We calculated the band gap and volume per atom of 14 crystals of space group Pnma that contain oxygen with PBE in VASP 6.6.1. The table reports the results.

```json
[
  {"crystal": "KClO4", "band gap (eV)": 5.53, "volume per atom (Å³)": 16.249},
  {"crystal": "MgAl2O4", "band gap (eV)": 4.69, "volume per atom (Å³)": 9.292},
  {"crystal": "Mg2SiO4", "band gap (eV)": 4.66, "volume per atom (Å³)": 10.657},
  {"crystal": "HfSO5", "band gap (eV)": 4.19, "volume per atom (Å³)": 16.049},
  {"crystal": "SrHfO3", "band gap (eV)": 4.18, "volume per atom (Å³)": 13.872},
  {"crystal": "LiTaGeO5", "band gap (eV)": 3.90, "volume per atom (Å³)": 12.594},
  {"crystal": "ZnSO4", "band gap (eV)": 3.81, "volume per atom (Å³)": 12.007},
  {"crystal": "HfPbO3", "band gap (eV)": 2.71, "volume per atom (Å³)": 14.117},
  {"crystal": "NbAsO5", "band gap (eV)": 2.47, "volume per atom (Å³)": 16.275},
  {"crystal": "Sc2O3", "band gap (eV)": 1.98, "volume per atom (Å³)": 10.636},
  {"crystal": "HfTeO5", "band gap (eV)": 1.41, "volume per atom (Å³)": 19.258},
  {"crystal": "YCoO3", "band gap (eV)": 0.34, "volume per atom (Å³)": 10.476},
  {"crystal": "LaTiO3", "band gap (eV)": 0.00, "volume per atom (Å³)": 12.508},
  {"crystal": "Ir2O3", "band gap (eV)": 0.00, "volume per atom (Å³)": 14.770}
]
```

No clear trend links the band gap to the volume per atom here.